## Computed mean nearest-neighbour distance and density for a set of crystals that contain barium

This table contains calculated mean nearest-neighbour distance and density for 13 crystals that contain barium. Method: PBEsol. Code: VASP 6.6.1.

| crystal | structure | mean nearest-neighbour distance (Å) | density (g/cm³) |
|---|---|---|---|
| BaTaSe2 | P-6m2 | 2.7424 | 7.567 |
| Ba2TiMoO6 | Fm-3m | 2.1584 | 6.715 |
| BaPt2 | cubic Laves | 2.9509 | 14.254 |
| BaSc2HfO6 | P4/mmm | 2.1282 | 6.581 |
| BaCaTi2O6 | P4/mmm | 2.0991 | 5.109 |
| BaTi2SnO6 | Fm-3m | 2.1355 | 6.059 |
| Ba2CuTe3 | P-6 | 2.7781 | 4.238 |
| Ba2NiMoSe6 | Fm-3m | 2.6356 | 6.274 |
| Ba2SrO3 | Cmcm | 2.6082 | 6.045 |
| Ba3SrBr2N2 | Pm | 2.8497 | 5.262 |
| Ba2BiAsO6 | Fm-3m | 2.1277 | 7.566 |
| BaNi2BiAs | I4mm | 2.5996 | 8.255 |
| Ba2MnMoO6 | Fm-3m | 2.1426 | 6.709 |

No trend linking mean nearest-neighbour distance to density is evident in the data. No crystal in the table exceeds BaPt2 in density (14.254 g/cm³), and none falls below Ba2CuTe3 (4.238 g/cm³).